Using UPET 0.3.1 with PET-MAD-S 1.6, we calculated the shear modulus, longitudinal speed of sound and formation energy of 13 crystals that contain indium, and the results are collected in the table.

| crystal | structure | shear modulus (GPa) | longitudinal speed of sound (km/s) | formation energy (eV/atom) |
|---|---|---|---|---|
| Sc3InN4 | R-3m | 138 | 8.3 | -1.6496 |
| Y2ScInN4 | R-3m | 105 | 7.1 | -1.5299 |
| AlGa3In4N8 | P-4 | 80 | 6.5 | -0.4723 |
| Y3InP4 | Pm-3m | 44 | 5.4 | -1.3823 |
| Ga2InAsP2 | P3m1 | 39 | 5.0 | -0.4016 |
| MgIn4CuS8 | F-43m | 24 | 4.9 | -0.8347 |
| Ga2InAs3 | P3m1 | 34 | 4.4 | -0.3967 |
| GaIn4As3P2 | Imm2 | 30 | 4.4 | -0.3795 |
| In5Sb2AsN2 | C2 | 30 | 4.2 | -0.0528 |
| In10SbAs6P3 | P1 | 25 | 4.1 | -0.3535 |
| GaIn2SbAs2 | I-4m2 | 27 | 4.0 | -0.3043 |
| In3SbAsP | Cm | 24 | 4.0 | -0.3060 |
| LuIn2Si | P4/mmm | 31 | 3.6 | -0.2979 |

Among all entries, In5Sb2AsN2 shows the highest formation energy (-0.0528 eV/atom) and Sc3InN4 the lowest (-1.6496 eV/atom). As a rule, though not always, the entries with a higher longitudinal speed of sound show a lower formation energy. Consider In5Sb2AsN2 and In3SbAsP. Although the longitudinal speed of sound of In5Sb2AsN2 is higher (4.2 km/s against 4.0 km/s), its formation energy is higher: -0.0528 eV/atom against -0.3060 eV/atom. Mean formation energy: -0.3135 eV/atom for the 7 crystals that contain arsenic, -1.0278 eV/atom for the others.